Computed volume per atom, formation energy, band gap on the k-point mesh and maximum atomic spin moment: crystals of space group I422

For 9 crystals of space group I422, the volume per atom, formation energy, band gap on the k-point mesh and maximum atomic spin moment were calculated with PBE+U. The calculations were run in VASP 6.6.1, and the results are collected in the table. A gap below 0.1 eV counts as zero.

| crystal | volume per atom (Å³) | formation energy (eV/atom) | gap on the k-point mesh (eV) | max. spin moment of an atom (μB) |
|---|---|---|---|---|
| LiYCo2F8 | 12.0 | -3.138 | 3.73 | 2.8 |
| MgNi2F8 | 11.6 | -2.278 | 1.49 | 1.1 |
| Gd10NiSb5 | 27.9 | -0.779 | 0.00 | 7.2 |
| Gd8Hf2CuSb5 | 26.2 | -0.702 | 0.00 | 7.1 |
| MgMn2F8 | 12.5 | -2.957 | 3.09 | 3.9 |
| LiLaMn2F8 | 13.4 | -3.436 | 4.41 | 4.7 |
| CaMn2F8 | 14.3 | -3.134 | 3.30 | 3.8 |
| SrMn2F8 | 15.7 | -3.144 | 3.41 | 3.8 |
| BaMn2F8 | 17.2 | -3.147 | 3.46 | 3.8 |

The largest volume per atom in the table is found for Gd10NiSb5 (27.9 Å³), the smallest for MgNi2F8 (11.6 Å³). A tendency can be seen for the maximum atomic spin moment to be larger in crystals whose volume per atom is larger. This does not hold for every pair. BaMn2F8 has a larger volume per atom than LiLaMn2F8 (17.2 Å³ against 13.4 Å³), but a smaller maximum atomic spin moment (3.8 μB against 4.7 μB). A steady rise in volume per atom is seen down the group: MgMn2F8 12.5 Å³, CaMn2F8 14.3 Å³, SrMn2F8 15.7 Å³, BaMn2F8 17.2 Å³.